**Lattice parameter a and band gap for a set of crystals of space group Pmc2_1 that contain tin**

The table lists the lattice parameter a and band gap of 10 crystals of space group Pmc2_1 that contain tin, calculated with r2SCAN in the unnamed plane-wave code.

\begin{tabular}{lrr}
\hline
crystal & a (Å) & band gap (eV) \\
\hline
ZnCdSnO4 & 3.14 & 1.4 \\
LiInSnO4 & 3.19 & 2.7 \\
NaInSnO4 & 3.20 & 2.3 \\
InAuSnO4 & 3.20 & 0.0 \\
InCuSnO4 & 3.21 & 0.0 \\
InAgSnO4 & 3.22 & 0.4 \\
MoSnO5 & 3.41 & 1.7 \\
WSnO5 & 3.44 & 1.8 \\
NiPdSn2 & 3.85 & 0.0 \\
Cs2Sn2Br5Cl & 4.46 & 2.8 \\
\hline
\end{tabular}

Along the series InCuSnO4 0.0 eV, InAgSnO4 0.4 eV, InAuSnO4 0.0 eV, which descends one group of the periodic table, the band gap shows no steady trend. Within this set, the lattice parameter a gives no useful indication of the band gap. A similar lattice parameter a does not imply a similar band gap: ZnCdSnO4 and LiInSnO4 agree closely in lattice parameter a (3.14 Å and 3.19 Å), yet their band gaps are 1.4 eV and 2.7 eV.